The table lists outward shift of the neighbours and maximum shift of a host atom for 10 point defects in crystals that contain zirconium, calculated with MACE-MPA-0+D3(BJ) in MACE.

| crystal | crystal structure | defect | mean outward shift of neighbours (Å) | max. shift of a host atom (Å) |
|---|---|---|---|---|
| Zr3GeO8 | Cmmm | Zr vacancy (site 1 of 2), cell of 23 atoms | 0.168 | 0.4 |
| ZrTiO4 | I-4m2 | O vacancy (next to 2 Ti and 1 Zr), +1.6% biaxial strain in the (001) plane, cell of 29 atoms | 0.301 | 0.4 |
| ZrSeS | Imma | S vacancy, cell of 23 atoms | 0.252 | 0.3 |
| ZrTi3O8 | C222 | O vacancy (site 3 of 3), cell of 35 atoms | 0.262 | 0.3 |
| ZrHfTeO3 | – | O vacancy (site 3 of 3), sheet, cell of 23 atoms | 0.235 | 0.2 |
| ZrHfSiGeO8 | I-4 | Hf vacancy, cell of 47 atoms | 0.145 | 0.2 |
| Mg4ZrTiO8 | C2/m | Mg vacancy (6-fold site), cell of 27 atoms | 0.133 | 0.2 |
| ZrHfTi2S8 | P3m1 | Zr-on-Ti antisite (site 2 of 2), cell of 36 atoms | 0.103 | 0.1 |
| ZrHf2N4 | Cmcm | Hf-on-Zr antisite, cell of 42 atoms | -0.023 | 0.0 |
| Zr2HfS6 | P-3m1 | Zr-on-Hf antisite, cell of 36 atoms | 0.021 | 0.0 |

Of all entries, the O vacancy in ZrTiO4 reaches the largest outward shift of the neighbours (0.301 Å), while the Hf-on-Zr antisite in ZrHf2N4 has the smallest (-0.023 Å). The outward shift of the neighbours and the maximum shift of a host atom tend to increase together across the table. Compare the S vacancy in ZrSeS with the Zr vacancy in Zr3GeO8: outward shift of the neighbours 0.252 Å and 0.168 Å, maximum shift of a host atom 0.3 Å and 0.4 Å. Here the larger outward shift of the neighbours comes with the smaller maximum shift of a host atom.